## Films that contain silicon: ionisation energy and minimum direct gap

The values in the table are computed ones: the ionisation energy and minimum direct gap of 6 films that contain silicon, from PBE+D4 runs in VASP 6.6.1. We did not relax the structures with the same method. They had been relaxed with PBEsol before these calculations.

```json
[
  {"crystal": "SiO2(0001)", "crystal structure": "P3_221", "film": "9.1 Å", "ionisation energy (eV)": 8.4, "minimum direct gap (eV)": 3.80},
  {"crystal": "Si2N2O(110)", "crystal structure": "Cmc2_1", "film": "18.8 Å", "ionisation energy (eV)": 6.7, "minimum direct gap (eV)": 3.94},
  {"crystal": "SiC(10-10)", "crystal structure": "wurtzite", "film": "13.3 Å, H-capped", "ionisation energy (eV)": 5.0, "minimum direct gap (eV)": 2.96},
  {"crystal": "CaAl2Si2(11-20)", "crystal structure": "P-3m1", "film": "4.1 Å", "ionisation energy (eV)": 4.4, "minimum direct gap (eV)": 0.89},
  {"crystal": "SrAl2Si2(11-20)", "crystal structure": "P-3m1", "film": "8.4 Å", "ionisation energy (eV)": 3.6, "minimum direct gap (eV)": 0.79},
  {"crystal": "SrCaSi(010)", "crystal structure": "Pnma", "film": "9.8 Å", "ionisation energy (eV)": 2.9, "minimum direct gap (eV)": 0.36}
]
```

Most crystals with a higher ionisation energy also show a larger minimum direct gap, but this holds as a tendency rather than a rule. An example that breaks the trend is SiO2(0001), which has a higher ionisation energy than Si2N2O(110) (8.4 eV and 6.7 eV) but a minimum direct gap that is smaller (3.80 eV and 3.94 eV). The highest ionisation energy belongs to SiO2(0001) (8.4 eV), the lowest ionisation energy to SrCaSi(010) (2.9 eV).